# Computed Poisson's ratio, volume per atom and elastic constant C11 of crystals of two elements

Calculations with SevenNet-0 in SevenNet supplied the Poisson's ratio, volume per atom and elastic constant C11 shown here for 12 crystals of two elements.

| crystal | structure | Poisson's ratio | volume per atom (Å³) | C11 (GPa) |
|---|---|---|---|---|
| FeB2 | P6/mmm | 0.4739 | 7.2 | 347.11 |
| AlN | rock salt | 0.2658 | 8.4 | 341.93 |
| FeCo3 | Cu3Au type | 0.3906 | 11.2 | 223.12 |
| Fe13Si3 | Pm-3m | 0.3603 | 11.2 | 197.57 |
| ZrO2 | fluorite | 0.3186 | 11.4 | 445.28 |
| NiS | rock salt | 0.4334 | 13.3 | 204.47 |
| HfRu | CsCl type | 0.4352 | 17.1 | 232.09 |
| ScCu | CsCl type | 0.3994 | 17.2 | 119.76 |
| Sn3N4 | P6_3/m | 0.3733 | 17.4 | 142.68 |
| InPd | CsCl type | 0.4562 | 18.1 | 120.79 |
| YAs | rock salt | 0.2946 | 25.0 | 144.20 |
| AuBi2 | fluorite | 0.4314 | 29.5 | 83.32 |

ZrO2 has the highest elastic constant C11 in the table, at 445.28 GPa, and AuBi2 the lowest, at 83.32 GPa. Sorting by elastic constant C11 shows a tendency: the higher the elastic constant C11, the smaller the volume per atom, with some departures. HfRu and Fe13Si3 run against this tendency: HfRu has the higher elastic constant C11 of the two (232.09 GPa against 197.57 GPa), yet its volume per atom is larger (17.1 Å³ against 11.2 Å³). YAs is another exception: its elastic constant C11 is higher than that of ScCu (144.20 GPa vs. 119.76 GPa), yet its volume per atom is larger (25.0 Å³ vs. 17.2 Å³).